Volume per atom, formation energy and minimum direct gap: values for crystals of space group P2

The following entries cover 14 crystals of space group P2. Their volume per atom, formation energy and minimum direct gap are calculated values, obtained with PBEsol in VASP. The mean atomic mass is not a calculated result but follows directly from the formula.

| crystal | volume per atom (Å³) | formation energy (eV/atom) | minimum direct gap (eV) | mean atomic mass (u) |
|---|---|---|---|---|
| TaVAl2O8 | 9.63 | -2.84 | 1.910 | 34.49 |
| Al8As5P3 | 21.96 | -0.48 | 1.330 | 42.71 |
| SiGeSnO6 | 17.27 | -1.93 | 2.899 | 35.05 |
| GaCuW2O8 | 10.67 | -1.91 | 0.594 | 52.41 |
| HfGePbO6 | 21.87 | -1.81 | 2.104 | 61.59 |
| SiGeSnSe6 | 35.32 | -0.09 | 0.315 | 77.03 |
| MgZnMo2O8 | 10.85 | -2.14 | 2.394 | 34.13 |
| LuYTa2O8 | 11.83 | -3.39 | 4.359 | 62.81 |
| YTaNbInO8 | 12.32 | -2.85 | 3.467 | 50.46 |
| Ti3GeO8 | 9.94 | -2.79 | 2.454 | 28.69 |
| La2TaNbO8 | 13.52 | -3.30 | 3.692 | 56.64 |
| Sc5AlIn2N8 | 11.21 | -1.37 | 1.273 | 37.09 |
| YScNb2O8 | 11.57 | -3.22 | 3.537 | 37.31 |
| SiGeSnS6 | 29.87 | -0.22 | 1.078 | 45.75 |

The minimum direct gap ranges from 0.315 eV for SiGeSnSe6 to 4.359 eV for LuYTa2O8. As a rule, though not without exceptions, the crystals whose minimum direct gap is larger have the lower formation energy. The tendency does not hold for Al8As5P3 and GaCuW2O8. With a minimum direct gap of 1.330 eV, Al8As5P3 exceeds GaCuW2O8 (0.594 eV), while its formation energy of -0.48 eV/atom is higher than the -1.91 eV/atom of GaCuW2O8. A further exception is found in SiGeSnO6 and TaVAl2O8. Although the minimum direct gap of SiGeSnO6 is larger, at 2.899 eV compared with 1.910 eV, its formation energy (-1.93 eV/atom) is higher than that of TaVAl2O8 (-2.84 eV/atom). In the series SiGeSnO6 2.899 eV, SiGeSnS6 1.078 eV, SiGeSnSe6 0.315 eV, only one element changes, moving down a group, and the minimum direct gap falls at each step. The 3 crystals that contain yttrium have a mean minimum direct gap of 3.788 eV, against 1.822 eV for the others.